# Worked example: effective electron masses of crystals of space group P-6m2

Here we look at 6 crystals of space group P-6m2. Their effective electron masses, given in the table, come from calculations with rSCAN carried out in VASP 6.6.1. The crystal structures used here had been relaxed beforehand with another method, PBE. The mean atomic mass is simply obtained from the formula of each crystal, not from the calculations.

| crystal | electron mass (mₑ) | mean atomic mass (u) |
|---|---|---|
| GaInBi2O6 | 0.417 | 69.8 |
| Sc2GaInO6 | 0.410 | 37.0 |
| Gd2Se2S | 0.719 | 100.9 |
| Lu2GaInO6 | 0.362 | 63.0 |
| Y2Se2S | 0.822 | 73.6 |
| Al2GaInO6 | 0.288 | 33.5 |

The effective electron mass ranges from 0.288 mₑ for Al2GaInO6 up to 0.822 mₑ for Y2Se2S. If we order the crystals by mean atomic mass, the effective electron mass mostly increases along the list, so a higher mean atomic mass tends to come with a larger effective electron mass. One exception is Gd2Se2S compared with Y2Se2S. Its mean atomic mass of 100.9 u exceeds the 73.6 u of Y2Se2S, while its effective electron mass of 0.719 mₑ is smaller than the 0.822 mₑ of Y2Se2S.